# Crystals that contain silver: formation energy, shear modulus and elastic constant C33

Calculated here with PET-OMat-S in UPET: formation energy, shear modulus and elastic constant C33 of 14 crystals that contain silver, one row per crystal.

| crystal | structure | formation energy (eV/atom) | shear modulus (GPa) | C33 (GPa) |
|---|---|---|---|---|
| Co6NiAg | P-6m2 | 0.18 | 73 | 329.9 |
| LiAgCl2 | P3m1 | -1.28 | 5 | 41.9 |
| InAgSe2 | R-3m | -0.34 | 17 | 84.1 |
| VAgTe2 | R-3m | -0.11 | 8 | 85.0 |
| Li2Ag | P6/mmm | -0.18 | 13 | 88.6 |
| Cs4AgRhC4 | P-3m1 | 0.19 | 9 | 181.1 |
| Cu4Ag3Pt | R3m | 0.04 | 39 | 192.1 |
| Al2Cu2Ag | R-3m | -0.04 | 38 | 218.6 |
| Al2NiAg | R3m | -0.08 | 39 | 196.3 |
| Co2Cu2Ag | R-3m | 0.16 | 50 | 227.5 |
| Ni2AgAuPd2Sn2 | P3m1 | -0.04 | 16 | 158.3 |
| Al3Ni2Ag | P4/mmm | -0.45 | 52 | 154.2 |
| Al3NiAg | P3m1 | -0.31 | 63 | 219.8 |
| CoAg | WC type | 0.44 | 43 | 203.1 |

Crystals with a higher shear modulus tend to have a higher elastic constant C33 as well, though not in every case. Compared with Al2Cu2Ag, Al3Ni2Ag has a higher shear modulus, 52 GPa against 38 GPa, and nevertheless a lower elastic constant C33, 154.2 GPa against 218.6 GPa. Looking down the shear modulus column, the values run from 5 GPa for LiAgCl2 to 73 GPa for Co6NiAg. Those that contain cobalt, 3 in number, average a shear modulus of 55 GPa. For the other crystals the mean is 27 GPa.